Films that contain aluminium: calculated band gap, electron affinity and ionisation energy

Listed are 7 films that contain aluminium with their band gap, electron affinity and ionisation energy, as calculated by PBEsol in Quantum ESPRESSO.

```
crystal             crystal structure                     film  band gap (eV)  electron affinity (eV)  ionisation energy (eV)
Al2O3(100)                       C2/m                   17.2 Å            4.3                    2.52                     6.9
Al3B5As2N10(11-20)                  –   7 Å, As at the surface            2.0                    3.60                     5.6
AlN(110)                    rock salt                    7.2 Å            0.7                    3.79                     4.5
Al4GaP5(100)                     Imm2                    3.9 Å            2.1                    3.83                     6.0
NbAlO4(010)                  P2_12_12                    7.4 Å            2.3                    4.12                     6.5
Al2GaAsP2(010)                      –  12 Å, As at the surface            1.0                    4.28                     5.3
AlHO2(010)                       Pnma                    4.3 Å            3.9                    4.61                     8.5
```

The band gap is largest for Al2O3(100), with 4.3 eV, and smallest for AlN(110), with 0.7 eV. On the whole, the ionisation energy is higher where the band gap is larger, although the tendency is not strict. An exception is seen for Al2O3(100) and AlHO2(010): Al2O3(100) has the larger band gap of the two (4.3 eV against 3.9 eV), yet its ionisation energy is lower (6.9 eV against 8.5 eV). Among the 3 crystals that contain oxygen, the band gap averages 3.5 eV, against 1.4 eV among the others.